Calculations with PET-MAD-S 1.6+D3(BJ) in UPET gave the mean nearest-neighbour distance and surface energy of 7 films with (110) faces, which are collected in the table.

| crystal | crystal structure | film | mean nearest-neighbour distance (Å) | surface energy (J/m²) |
|---|---|---|---|---|
| LiI(110) | rock salt | 4.2 Å | 2.705 | 0.258 |
| AlSb(110) | zinc blende | 19.8 Å | 2.655 | 0.771 |
| BaSrCl2F2(110) | Imma | 6.5 Å | 2.607 | 0.643 |
| GaAs(110) | zinc blende | 10.0 Å | 2.430 | 0.829 |
| AlAs(110) | zinc blende | 4.1 Å | 2.387 | 0.807 |
| AlCuS2(110) | I-42d | 5.7 Å | 2.205 | 0.765 |
| SrB6(110) | Pm-3m | 14.8 Å | 1.867 | 3.503 |

- As a tendency, the crystals whose surface energy is higher show a smaller mean nearest-neighbour distance.
- Against the tendency, GaAs(110) shows a higher surface energy than AlCuS2(110) (0.829 J/m² against 0.765 J/m²) together with a larger mean nearest-neighbour distance (2.430 Å against 2.205 Å).
- Of all entries, SrB6(110) has the highest surface energy (3.503 J/m²) and LiI(110) the lowest (0.258 J/m²).